The following table gives 11 crystals of space group Immm together with their Young's modulus and maximum zone-centre phonon frequency without LO shift, as obtained from PET-OMat-S calculations run in UPET. The mean atomic mass was not obtained from the calculations but simply worked out from each formula.

```json
[
  {"crystal": "CdPb2Se3", "Young's modulus (GPa)": 53, "max. phonon at Γ, no LO shift (cm⁻¹)": 139, "mean atomic mass (u)": 127},
  {"crystal": "NiCuAu2Sn2", "Young's modulus (GPa)": 74, "max. phonon at Γ, no LO shift (cm⁻¹)": 178, "mean atomic mass (u)": 126},
  {"crystal": "CuAg3Sn2", "Young's modulus (GPa)": 61, "max. phonon at Γ, no LO shift (cm⁻¹)": 149, "mean atomic mass (u)": 104},
  {"crystal": "Mn2Pt", "Young's modulus (GPa)": 165, "max. phonon at Γ, no LO shift (cm⁻¹)": 283, "mean atomic mass (u)": 102},
  {"crystal": "GaIn2As2P", "Young's modulus (GPa)": 63, "max. phonon at Γ, no LO shift (cm⁻¹)": 206, "mean atomic mass (u)": 80},
  {"crystal": "Y2Ni2Ge", "Young's modulus (GPa)": 94, "max. phonon at Γ, no LO shift (cm⁻¹)": 226, "mean atomic mass (u)": 74},
  {"crystal": "Zr3Hf2N5", "Young's modulus (GPa)": 334, "max. phonon at Γ, no LO shift (cm⁻¹)": 502, "mean atomic mass (u)": 70},
  {"crystal": "Co2IrSi6", "Young's modulus (GPa)": 149, "max. phonon at Γ, no LO shift (cm⁻¹)": 397, "mean atomic mass (u)": 53},
  {"crystal": "Zr2HfTi2N5", "Young's modulus (GPa)": 343, "max. phonon at Γ, no LO shift (cm⁻¹)": 574, "mean atomic mass (u)": 53},
  {"crystal": "Ni2RuSi6", "Young's modulus (GPa)": 124, "max. phonon at Γ, no LO shift (cm⁻¹)": 374, "mean atomic mass (u)": 43},
  {"crystal": "Ti3NbO8", "Young's modulus (GPa)": 253, "max. phonon at Γ, no LO shift (cm⁻¹)": 683, "mean atomic mass (u)": 30}
]
```

- The maximum zone-centre phonon frequency without LO shift ranges from 139 cm⁻¹ for CdPb2Se3 up to 683 cm⁻¹ for Ti3NbO8.
- The maximum zone-centre phonon frequency without LO shift follows the Young's modulus fairly well here. In most pairs of crystals, the one with the higher Young's modulus also has the higher maximum zone-centre phonon frequency without LO shift.
- NiCuAu2Sn2 and GaIn2As2P are an example that does not fit. Although the Young's modulus of NiCuAu2Sn2 is higher (74 GPa, versus 63 GPa for GaIn2As2P), its maximum zone-centre phonon frequency without LO shift is lower (178 cm⁻¹, versus 206 cm⁻¹).

It should be kept in mind that these calculations cannot show whether each crystal can be made. Some exist only on paper.